### Crystals that contain tellurium: effective hole mass, effective electron mass, mean nearest-neighbour distance and transverse speed of sound

Let's start with the table. It has 9 crystals that contain tellurium, and the effective hole mass, effective electron mass, mean nearest-neighbour distance and transverse speed of sound for each come from calculations with PBEsol in the unnamed plane-wave code.

```
crystal        structure  hole mass (mₑ)  electron mass (mₑ)  mean nearest-neighbour distance (Å)  transverse speed of sound (km/s)
MgCd2HgTe4           I-4             0.2                0.06                               2.7970                              1.51
Mg3CdTe4              Pm             0.4                0.15                               2.7891                              1.65
Mg2AlAgTe4         I-42m             0.4                0.14                               2.6830                              1.73
Zn3HgTe3S           Pmm2             0.1                0.06                               2.5003                              1.89
Mg2Cd2TeS3            Pm             0.5                0.18                               2.5002                              1.97
Zn4CdTe4Se          Imm2             0.2                0.08                               2.5719                              1.97
CaTeO4              Cmcm             3.0                0.48                               1.9070                              2.22
AlGaCu2Te2Se2         C2             0.2                0.06                               2.4513                              2.24
WTeO6                R32             4.3                0.48                               1.9081                              3.78
```

The transverse speed of sound spans from 1.51 km/s for MgCd2HgTe4 up to 3.78 km/s for WTeO6. If you sort by mean nearest-neighbour distance, the transverse speed of sound mostly goes down, so a larger mean nearest-neighbour distance tends to come with a lower transverse speed of sound. Against the trend, Zn4CdTe4Se has a larger mean nearest-neighbour distance than Zn3HgTe3S, 2.5719 Å against 2.5003 Å, and a transverse speed of sound that is higher, 1.97 km/s against 1.89 km/s. The 4 crystals that contain magnesium have a mean transverse speed of sound of 1.71 km/s, and the rest have one of 2.42 km/s. If you look at CaTeO4 and WTeO6, the mean nearest-neighbour distance is close, 1.9070 Å versus 1.9081 Å, but the transverse speed of sound is 2.22 km/s versus 3.78 km/s, which is a clear difference.